**Calculated effective electron mass, mean nearest-neighbour distance, density and minimum direct gap of crystals of three elements**

Listed below are 16 crystals of three elements together with their effective electron mass, mean nearest-neighbour distance, density and minimum direct gap, as calculated in VASP 6.6.1 at the PBEsol level.

| crystal | structure | electron mass (mₑ) | mean nearest-neighbour distance (Å) | density (g/cm³) | minimum direct gap (eV) |
|---|---|---|---|---|---|
| CsHgF3 | cubic perovskite | 0.315 | 2.48 | 6.8 | 2.604 |
| ZrSn3O8 | P2 | 0.304 | 2.04 | 6.6 | 2.395 |
| LaY3O6 | P3m1 | 0.955 | 2.30 | 6.0 | 4.244 |
| Cd4Te3Se | Pmm2 | 0.049 | 2.73 | 5.8 | 0.470 |
| Zn5SnTe6 | P3m1 | 0.622 | 2.66 | 5.6 | 0.925 |
| MgCd2Te3 | I-4m2 | 0.098 | 2.80 | 5.2 | 1.154 |
| ZrSiO4 | P2_12_12 | 0.968 | 1.82 | 5.1 | 3.193 |
| Li4PbO4 | Cmcm | 0.466 | 1.96 | 5.1 | 1.482 |
| Zr7P4O8 | P-1 | 1.094 | 2.19 | 4.9 | 0.766 |
| Al5In2Sb7 | I-4m2 | 0.061 | 2.70 | 4.7 | 0.830 |
| GaB4N5 | R3m | 0.479 | 1.57 | 4.4 | 2.837 |
| PdSeO4 | C2/c | 1.681 | 1.74 | 4.4 | 1.440 |
| CsNa2Sb | Heusler | 0.269 | 3.46 | 3.9 | 0.796 |
| Sr6GaP5 | P6_3/mcm | 0.324 | 2.75 | 3.4 | 1.084 |
| SiGeO4 | P-3m1 | 0.483 | 1.65 | 2.4 | 3.881 |
| SiGeO4 | P-6m2 | 0.522 | 1.64 | 2.4 | 4.168 |

The largest minimum direct gap in the table belongs to LaY3O6, at 4.244 eV, and the smallest to Cd4Te3Se, at 0.470 eV. There is a tendency, rather than a strict rule, for a larger mean nearest-neighbour distance to accompany a smaller minimum direct gap. Compare LaY3O6 with PdSeO4. The mean nearest-neighbour distance is 2.30 Å for LaY3O6 and 1.74 Å for PdSeO4, so LaY3O6 has the larger mean nearest-neighbour distance, but its minimum direct gap is larger: 4.244 eV against 1.440 eV. Another counter-example is given by MgCd2Te3 and Zr7P4O8. Although MgCd2Te3 has a larger mean nearest-neighbour distance (2.80 Å, against 2.19 Å for Zr7P4O8), its minimum direct gap of 1.154 eV is larger than the 0.766 eV found for Zr7P4O8. If we separate out the 3 crystals that contain silicon, their mean minimum direct gap comes to 3.747 eV, compared with 1.617 eV for the rest.